### Change in volume per atom, distance to the site's neighbours and density of states near the Fermi level of point defects in crystals that contain gallium

The table holds calculated change in volume per atom, distance to the site's neighbours and density of states near the Fermi level for 16 point defects in crystals that contain gallium. The method was LDA, and the program was VASP.

| crystal | crystal structure | defect | change in volume (%) | mean distance to neighbours (Å) | DOS within 0.4 eV of the Fermi level (states/eV per atom) |
|---|---|---|---|---|---|
| GaIn5As3N3 | P31m | 20% Ge | -1.17 | 2.42 | 0.18 |
| Ga2InSbAs2 | P3m1 | Se-doped, cell of 24 atoms | -0.50 | 2.57 | 0.13 |
| Ga3As2N | P3m1 | Si-doped, cell of 24 atoms | -0.63 | 2.32 | 0.13 |
| Al5GaPN5 | P3m1 | Hg-doped, cell of 36 atoms | 2.58 | 2.24 | 0.03 |
| GaInBi2 | P-4m2 | 25% Sn | 2.45 | 3.27 | 0.32 |
| GaInSbAs | R3m | Sn-doped, +1.5% biaxial strain in the (0001) plane, cell of 28 atoms | 0.97 | 2.69 | 0.16 |
| Ga6AsP2N3 | P31m | 5.56% Zn | -0.64 | 2.16 | 0.11 |
| MnGaPt | P6_3/mmc | 16.7% Ti | 0.95 | 2.78 | 0.61 |
| Al2Ga2AsN3 | Cm | 25% Pb | 5.25 | 2.35 | 0.15 |
| Ga3AsPN | P3m1 | Ge-doped, cell of 24 atoms | 0.73 | 2.35 | 0.14 |
| GaInSb2 | R3m | 14.3% Sn | 0.98 | 2.81 | 0.12 |
| YTi2Ga4 | I4/mmm | 6.25% Si | -0.46 | 2.72 | 0.75 |
| BaMg14Ga | Amm2 | 1.79% Sn | -0.10 | 3.19 | 0.48 |
| Ga4AsN3 | P3m1 | Ge-doped, cell of 32 atoms | -0.63 | 2.33 | 0.10 |
| Ga3Sb2As | P3m1 | Ge-doped, +3% biaxial strain in the (0001) plane, cell of 24 atoms | -0.88 | 2.45 | 0.15 |
| Ga3SbAsP | P3m1 | Be-doped, cell of 24 atoms | -2.90 | 2.32 | 0.09 |

YTi2Ga4 with 6.25% Si has the highest density of states near the Fermi level in the table, 0.75 states/eV per atom. The lowest density of states near the Fermi level belongs to Hg-doped Al5GaPN5, with 0.03 states/eV per atom. Crystals with a larger distance to the site's neighbours mostly have a higher density of states near the Fermi level as well. Compare GaInSb2 with 14.3% Sn and GaIn5As3N3 with 20% Ge. The distance to the site's neighbours is larger for GaInSb2 with 14.3% Sn, 2.81 Å against 2.42 Å. Still, the density of states near the Fermi level of GaInSb2 with 14.3% Sn is lower, 0.12 states/eV per atom against 0.18 states/eV per atom. Se-doped Ga2InSbAs2 and Al2Ga2AsN3 with 25% Pb give a second exception. Se-doped Ga2InSbAs2 has the larger distance to the site's neighbours, 2.57 Å against 2.35 Å. Yet its density of states near the Fermi level is lower, at 0.13 states/eV per atom against 0.15 states/eV per atom for Al2Ga2AsN3 with 25% Pb. The distance to the site's neighbours of MnGaPt with 16.7% Ti is 2.78 Å, close to the 2.81 Å of GaInSb2 with 14.3% Sn. The density of states near the Fermi level, however, is 0.61 states/eV per atom for MnGaPt with 16.7% Ti and 0.12 states/eV per atom for GaInSb2 with 14.3% Sn. 10 crystals in the table contain arsenic. Their mean density of states near the Fermi level is 0.13 states/eV per atom. The other crystals have a mean density of states near the Fermi level of 0.39 states/eV per atom.